The table below lists the calculated distance to the site's neighbours, maximum atomic spin moment and change in volume per atom of 6 point defects in crystals that contain phosphorus. All values were obtained with PBE in VASP 6.6.1.

| crystal | crystal structure | defect | mean distance to neighbours (Å) | max. spin moment of an atom (μB) | change in volume (%) |
|---|---|---|---|---|---|
| Na3P | P6_3/mmc | Sn-doped, cell of 24 atoms | 3.22 | 0.219 | 5.755 |
| Li3PO4 | Pmn2_1 | Si-doped, cell of 32 atoms | 1.64 | 0.186 | 1.294 |
| B4PN3 | Cm | O-doped, cell of 32 atoms | 1.78 | 0.330 | 1.228 |
| Fe2P | P-62m | Cl-doped, cell of 27 atoms | 2.33 | 2.239 | 0.112 |
| La2PN | R-3m | Pr-doped, cell of 28 atoms | 2.70 | 1.550 | −0.831 |
| RuP2 | Pnnm | 25% Co | 2.31 | 0.575 | −2.417 |

In general, the maximum atomic spin moment is smaller where the change in volume per atom is larger, although the trend is not strict. The trend does not hold for Cl-doped Fe2P and RuP2 with 25% Co. Although the change in volume per atom of Cl-doped Fe2P, 0.112 %, is larger than that of RuP2 with 25% Co, −2.417 %, its maximum atomic spin moment is larger, at 2.239 μB against 0.575 μB. The largest change in volume per atom in the table belongs to Sn-doped Na3P (5.755 %), and the smallest belongs to RuP2 with 25% Co (−2.417 %).